Volume per atom and band gap of crystals of space group C2 that contain hydrogen

Below are volume per atom and band gap of 10 crystals of space group C2 that contain hydrogen. All values come from PBEsol calculations in GPAW.

| crystal | volume per atom (Å³) | band gap (eV) |
|---|---|---|
| LiAg3Pt2H4 | 11.1 | 0.000 |
| Li3AgPt2H4 | 10.1 | 0.000 |
| LiAg3Sn2H4 | 14.1 | 0.000 |
| Cu6HS2Cl | 13.9 | 0.369 |
| BaLaBiH8 | 13.7 | 0.786 |
| K6HS2Cl | 37.2 | 2.241 |
| Na6HS2Cl | 25.4 | 2.563 |
| Li6HS2I | 18.1 | 2.941 |
| Li6HS2Br | 17.4 | 3.052 |
| Li6HS2Cl | 17.0 | 3.148 |

A larger band gap generally goes with a larger volume per atom in this set. An exception: the band gap of Li6HS2Cl is larger than that of K6HS2Cl (3.148 eV against 2.241 eV), whereas its volume per atom is smaller (17.0 Å³ against 37.2 Å³). As is usual for PBEsol, the calculated band gaps tend to fall below measured values.